# How crystals that contain gallium compare in volume per atom and minimum direct gap

For 14 crystals that contain gallium, we calculated the volume per atom and minimum direct gap. The calculations used r2SCAN+D3(BJ)-ATM and were carried out in the unnamed plane-wave code. The mean atomic mass is not a computed result. It follows directly from each formula.

| crystal | structure | volume per atom (Å³) | minimum direct gap (eV) | mean atomic mass (u) |
|---|---|---|---|---|
| InGaZnO4 | R3m | 11.579 | 1.8 | 44.8 |
| GaCuSe2 | I-42d | 21.549 | 0.6 | 72.8 |
| Al2Ga4As3P3 | P1 | 21.317 | 1.9 | 54.2 |
| Al2GaAs3 | P3m1 | 22.595 | 1.7 | 58.1 |
| Al2GaSb3 | P3m1 | 28.908 | 0.9 | 81.5 |
| AlGaIn2AsP3 | Cm | 23.240 | 1.3 | 61.8 |
| YGa3O6 | R3 | 10.566 | 3.9 | 39.4 |
| AlGaCu2O4 | P-3m1 | 10.315 | 2.7 | 36.0 |
| Ga2BSbAs2 | P3m1 | 21.015 | 1.1 | 70.3 |
| YScGa6N8 | C2/m | 10.428 | 0.4 | 41.5 |
| Al2GaP3 | P3m1 | 20.258 | 2.6 | 36.1 |
| Ga2O3 | R-3c | 9.591 | 3.9 | 37.5 |
| GaAuF4 | Cmmm | 14.653 | 0.8 | 57.1 |
| ScAlGa4N6 | Cm | 11.612 | 2.9 | 36.2 |

There is a clear tendency here. The mean atomic mass is usually higher when the volume per atom is larger. Compare Al2GaP3 with YScGa6N8. The volume per atom is 20.258 Å³ for Al2GaP3 and 10.428 Å³ for YScGa6N8. The mean atomic mass is 36.1 u for Al2GaP3 and 41.5 u for YScGa6N8. So Al2GaP3 has the larger volume per atom but the lower mean atomic mass. In Al2GaP3 20.258 Å³, Al2GaAs3 22.595 Å³, Al2GaSb3 28.908 Å³, a single element moves down its group. The volume per atom climbs steadily along the way. On average, the volume per atom is 10.513 Å³ for the 4 crystals that contain oxygen. For the rest, it is 19.558 Å³.